### Exercise: band gaps for a set of crystals of space group I2_12_12_1 that contain sulfur

For this exercise, the band gaps of 7 crystals of space group I2_12_12_1 that contain sulfur were calculated with HSE06@PBE, using GPAW 26.7.0, and collected in the table below. Before these calculations, the crystal structures had been relaxed with PBEsol. The column for mean atomic mass did not come from the calculations. It was worked out from the formula.

| crystal | band gap (eV) | mean atomic mass (u) |
|---|---|---|
| InAgTeS | 0.991 | 95.6 |
| ZnCdSeS | 2.098 | 72.2 |
| NaInTeS | 2.429 | 74.4 |
| AlAgSeS | 2.670 | 61.5 |
| MgCdSeS | 2.711 | 61.9 |
| Zn2SeS | 2.791 | 60.4 |
| SiSeS | 3.373 | 46.4 |

On the whole, the band gap was smaller where the mean atomic mass was higher. One exception was NaInTeS. Its mean atomic mass of 74.4 u was higher than the 72.2 u of ZnCdSeS, but its band gap of 2.429 eV was larger than the 2.098 eV of ZnCdSeS. Reading down the column, we found the largest band gap for SiSeS (3.373 eV) and the smallest band gap for InAgTeS (0.991 eV).